The table below lists the maximum shift of a host atom and defect formation energy of 8 magnesium interstitials, all calculated with SevenNet-0 in SevenNet 0.13.0.

```
crystal	crystal structure	defect	max. shift of a host atom (Å)	defect formation energy (eV)
Mg2NCl	R-3m	Mg interstitial, cell of 29 atoms	2.2	2.832
MgSiN2	Pna2_1	Mg interstitial, cell of 33 atoms	1.6	4.922
MgZnO2	Pmc2_1	Mg interstitial, cell of 33 atoms	1.1	1.780
Mg2Zn3O5	R3m	Mg interstitial, cell of 31 atoms	0.7	1.044
La2MgIn9	P-3m1	Mg interstitial, cell of 37 atoms	0.6	0.150
MgZnGe2O6	R3	Mg interstitial, cell of 41 atoms	0.5	1.733
MgTa2O6	Pmn2_1	Mg interstitial, cell of 37 atoms	0.3	-1.011
MgO	P6_3/mmc	Mg interstitial, cell of 33 atoms	0.2	9.383
```

Among these crystals, the Mg interstitial in Mg2NCl has the largest maximum shift of a host atom, at 2.2 Å, while the Mg interstitial in MgO has the smallest maximum shift of a host atom, at 0.2 Å. In this table, the defect formation energy and the maximum shift of a host atom show no clear relation to each other. Splitting the table helps here: crystals that contain oxygen (5 of them) average 0.6 Å in maximum shift of a host atom, the remaining ones 1.5 Å.